Band gaps for a set of crystals with the zinc-blende structure

This section reports the band gaps of 7 crystals with the zinc-blende structure. The values were computed at the WC level using Elk. Before these calculations, all structures were relaxed with PBEsol. The column of mean atomic masses is derived from the formula, not from the calculations. Measured band gaps are usually larger than those calculated with WC.

| crystal | band gap (eV) | mean atomic mass (u) |
|---|---|---|
| ZnSe | 1.2 | 72 |
| ZnS | 2.0 | 49 |
| GaN | 1.7 | 42 |
| ZnTe | 1.2 | 96 |
| InAs | 0.0 | 95 |
| ZnO | 0.6 | 41 |
| BSb | 0.7 | 66 |

The band gap ranges from 0.0 eV for InAs to 2.0 eV for ZnS. Knowing the band gap of a crystal in this table says little about its mean atomic mass.